Computed densities across crystals of space group P-6m2

Using SIESTA with vdW-DF, we obtained the densities of 6 crystals of space group P-6m2, listed below. Unlike the other columns, the mean atomic mass follows from the composition.

| crystal | density (g/cm³) | mean atomic mass (u) |
|---|---|---|
| LaNiAg | 7.18 | 101.82 |
| LiLaAg | 5.39 | 84.57 |
| NbVN2 | 7.00 | 42.97 |
| AlN | 2.60 | 20.49 |
| BN | 2.17 | 12.41 |
| NbWS4 | 5.48 | 67.50 |

Crystals with a higher density tend to have a higher mean atomic mass as well. NbVN2 and LiLaAg go against this trend: NbVN2 has the higher density of the two (7.00 g/cm³ against 5.39 g/cm³), yet its mean atomic mass is lower (42.97 u against 84.57 u). Density is mean atomic mass over volume per atom, so the larger volume per atom of LiLaAg (26.063 Å³ against 10.192 Å³ for NbVN2) makes it the less dense crystal despite its heavier atoms. In this set, the density spans 2.17 g/cm³ (BN) to 7.18 g/cm³ (LaNiAg). The mean density comes to 3.92 g/cm³ across the 3 crystals that contain nitrogen, and to 6.02 g/cm³ across the others.